Formation energy, density, mean nearest-neighbour distance and density of states near the Fermi level of crystals of space group R-3m that contain molybdenum

This table shows the formation energy, density, mean nearest-neighbour distance and density of states near the Fermi level of 7 crystals of space group R-3m that contain molybdenum. None of the values is measured: all were calculated in SIESTA 5.4.2 with LDA. Calculations of this kind do not tell us whether all of these crystals can actually be made, and some of them exist only on paper.

```
crystal     formation energy (eV/atom)  density (g/cm³)  mean nearest-neighbour distance (Å)  DOS within 0.2 eV of the Fermi level (states/eV per atom)
TiMo3N4                         −1.170             8.47                                 2.11                                                       0.54
Hf2Nb2MoC5                      −0.700            10.43                                 2.22                                                       0.31
Al4NiRhMo2                      −0.303             7.16                                 2.55                                                       1.07
CoNiMo2Si2                       0.023             7.23                                 2.36                                                       0.65
CoPtMo2Si2                       0.131             8.97                                 2.41                                                       0.82
CoPdMo2Si2                       0.260             7.51                                 2.40                                                       0.65
WMo                              0.409            14.82                                 2.68                                                       0.75
```

Among the crystals in the table, WMo has the highest formation energy (0.409 eV/atom), and TiMo3N4 has the lowest formation energy (−1.170 eV/atom). If we compare the formation energy with the mean nearest-neighbour distance, we see a general tendency for a higher formation energy to come with a larger mean nearest-neighbour distance.

We should not read too much into this tendency. For CoPdMo2Si2 the formation energy is 0.260 eV/atom and for Al4NiRhMo2 it is −0.303 eV/atom, so CoPdMo2Si2 has the higher formation energy. Its mean nearest-neighbour distance, however, is smaller, at 2.40 Å against 2.55 Å. On average, the formation energy is 0.138 eV/atom for the 3 crystals that contain silicon and −0.441 eV/atom for the rest.